# Volume per atom and density of crystals that contain strontium

Listed below are 16 crystals that contain strontium with their volume per atom and density, as calculated with PBE in the unnamed code. The mean atomic mass listed for each crystal followed from its formula and was not computed.

```
crystal,structure,mean atomic mass (u),volume per atom (Å³),density (g/cm³)
NaSr,R-3m,55,48.6,1.9
Sr2Ca,P4/mmm,72,53.0,2.2
Sr2Be,cubic Laves,61,40.5,2.5
Sr3Si2,R-3c,64,38.8,2.7
Sr2Be,I4/mcm,61,35.9,2.8
Sr2Ga,rutile,82,45.2,3.0
Sr3Cl2,R-3c,67,35.5,3.1
SrZr2O3,P6/mmm,53,24.7,3.6
Sr3CuH2,P6/mmm,55,25.4,3.6
SrC3,P1,31,11.0,4.7
SrTe,CsCl type,108,34.2,5.2
Sr3Pt,Cu3Au type,114,34.0,5.6
Sr3Ir,Cu3Au type,114,31.7,6.0
SrHf,R-3m,133,30.4,7.3
SrTa,CsCl type,134,27.7,8.1
SrTaO2,P4/mmm,75,14.8,8.4
```

Crystals with a higher density tended to have a smaller volume per atom. An exception was Sr3Ir: its density of 6.0 g/cm³ was higher than the 3.6 g/cm³ of SrZr2O3, yet its volume per atom, 31.7 Å³, was larger than that of SrZr2O3, 24.7 Å³.

The higher density of Sr3Ir compared with SrZr2O3 came from the heavier atoms of Sr3Ir, with a mean atomic mass of 114 u against 53 u. This outweighed its larger volume per atom. No crystal in the table exceeded SrTaO2 in density, which came to 8.4 g/cm³, and none fell below NaSr, at 1.9 g/cm³.